Using r2SCAN as implemented in VASP, the defect formation energy and density of states near the Fermi level of 13 nitrogen vacancies were calculated. The results are shown below.

| crystal | crystal structure | defect | defect formation energy (eV) | DOS within 0.4 eV of the Fermi level (states/eV per atom) |
|---|---|---|---|---|
| YIn3N4 | Pm-3m | N vacancy (next to 6 In), cell of 31 atoms | 1.919 | 0.2 |
| HfTi3C2N2 | Pmmm | N vacancy (next to 2 Hf and 4 Ti), cell of 31 atoms | 3.218 | 0.3 |
| ZrNbCN | P4/mmm | N vacancy, cell of 31 atoms | 3.288 | 0.4 |
| Zr2HfTi3N6 | Cm | N vacancy (next to 1 Hf, 3 Ti and 2 Zr), cell of 35 atoms | 3.399 | 0.4 |
| Nb3MoN4 | P-6m2 | N vacancy (next to 6 Nb), cell of 31 atoms | 3.305 | 0.4 |
| W2MoN3 | R32 | N vacancy, cell of 23 atoms | −0.017 | 0.4 |
| CaN2 | I4/mmm | N vacancy, cell of 23 atoms | 0.276 | 0.5 |
| Ta4Nb4CN3 | P3m1 | N vacancy (site 2 of 3), cell of 47 atoms | 3.273 | 0.5 |
| Zr4N3 | R3m | N vacancy (site 3 of 3), cell of 27 atoms | −0.345 | 0.5 |
| TaNbCN | Pmm2 | N vacancy, cell of 31 atoms | 3.696 | 0.5 |
| HfTiN | Cmmm | N vacancy (next to 2 Hf and 4 Ti), cell of 23 atoms | 4.341 | 0.5 |
| Mo2AlN | P6_3/mmc | N vacancy, cell of 31 atoms | 0.813 | 0.6 |
| PaN | rock salt | N vacancy, cell of 31 atoms | 1.242 | 0.7 |

No clear connection between the defect formation energy and the density of states near the Fermi level can be seen among these crystals. The N vacancy in HfTi3C2N2 and the N vacancy in Ta4Nb4CN3 have nearly the same defect formation energy, 3.218 eV and 3.273 eV, but clearly different densities of states near the Fermi level, 0.3 states/eV per atom and 0.5 states/eV per atom. Of all entries, the N vacancy in Zr4N3 has the lowest defect formation energy at −0.345 eV, and the N vacancy in HfTiN the highest at 4.341 eV. Among the 3 crystals that contain titanium, the defect formation energy averages 3.653 eV, while the others average 1.745 eV. The energies listed are for neutral defects, where atoms are exchanged with the pure elements.